Crystals that contain cadmium compared by formation energy and volume per atom

For 10 crystals that contain cadmium, the formation energy and volume per atom were calculated with PBE+U, using VASP, and the results are collected in the following table.

| crystal | structure | formation energy (eV/atom) | volume per atom (Å³) |
|---|---|---|---|
| EuZn8Cd3 | I4_1/amd | -0.136 | 18.7 |
| V2CdAg2O7 | P-42_1m | -1.641 | 17.0 |
| V2CdPb2O8 | P2_1/m | -2.000 | 16.8 |
| Cd2CoBiO6 | Cmc2_1 | -1.312 | 13.6 |
| Ca2CdCo3O6 | Fmmm | -1.759 | 13.5 |
| CdNi2F8 | I422 | -1.956 | 13.2 |
| V2CdHgO7 | Ima2 | -1.867 | 12.2 |
| ScV3CdO8 | Cmc2_1 | -2.600 | 12.2 |
| V2Cd3O7 | Cmc2_1 | -1.897 | 11.9 |
| MgCr3CdO8 | P6_3mc | -2.095 | 11.7 |

The formation energy and the volume per atom rise together in most cases, though not in every pair of crystals. One departure concerns V2CdHgO7 and V2CdPb2O8. With a formation energy of -1.867 eV/atom, V2CdHgO7 exceeds V2CdPb2O8 (-2.000 eV/atom), while its volume per atom, at 12.2 Å³, is smaller than that of V2CdPb2O8, at 16.8 Å³. At the extremes of the table are EuZn8Cd3, whose volume per atom of 18.7 Å³ is the largest volume per atom listed, and MgCr3CdO8, whose volume per atom of 11.7 Å³ is the smallest volume per atom.

A calculation of this type says nothing about whether a given crystal can be made, and some of those listed here exist only on paper.